# Comparison of films that contain nitrogen by ionisation energy, electron affinity and minimum direct gap

Here you will find 12 films that contain nitrogen with their ionisation energy, electron affinity and minimum direct gap, each value calculated using PW91 as implemented in Quantum ESPRESSO 7.5. The geometries used here come from an earlier relaxation with PBEsol, not with the method that produced the tabulated values.

\begin{tabular}{lrrrrr}
\hline
crystal & crystal structure & film & ionisation energy (eV) & electron affinity (eV) & minimum direct gap (eV) \\
\hline
Al3Ga5In2N10(11-20) & – & 8 Å, In at the surface & 5.51 & 4.05 & 1.470 \\
Y2Al3Ga5N10(11-20) & – & 8 Å, Y at the surface & 3.74 & 2.00 & 1.737 \\
Si3N4(0001) & P6\_3/m & 5.8 Å & 6.24 & 3.93 & 2.310 \\
Cs2NF(100) & – & 7 Å, Cs at the surface & 4.12 & 3.42 & 0.735 \\
AlBN2(010) & Pmc2\_1 & 15.0 Å & 5.26 & 3.21 & 2.134 \\
Zr3Si3Br2N6F4(010) & – & 7 Å, Br at the surface & 5.83 & 3.02 & 2.869 \\
RbC2N3(100) & Pbcm & 8.6 Å & 6.29 & 1.75 & 4.541 \\
AlN(10-10) & wurtzite & 13.5 Å & 5.70 & 2.93 & 2.869 \\
InN(11-20) & wurtzite & 3.5 Å & 5.55 & 4.43 & 1.320 \\
Si2CN4(100) & Aea2 & 13.8 Å & 6.64 & 2.88 & 3.777 \\
Sc2Al3Ga5N10(11-20) & – & 8 Å, Sc at the surface & 4.47 & 2.37 & 2.103 \\
GaAlN2(11-20) & – & 8 Å, Al at the surface & 5.74 & 3.57 & 2.178 \\
\hline
\end{tabular}

At 6.64 eV, Si2CN4(100) tops the table in ionisation energy, while Y2Al3Ga5N10(11-20) sits at the bottom with 3.74 eV. There is a general tendency for a larger minimum direct gap to go with a higher ionisation energy. Do not expect it to hold for every pair.

There are exceptions, Sc2Al3Ga5N10(11-20) among them. Its minimum direct gap (2.103 eV) is larger than that of InN(11-20) (1.320 eV), while its ionisation energy (4.47 eV) is lower than that of InN(11-20) (5.55 eV). The 3 crystals that contain silicon have a mean ionisation energy of 6.24 eV. The others average 5.15 eV.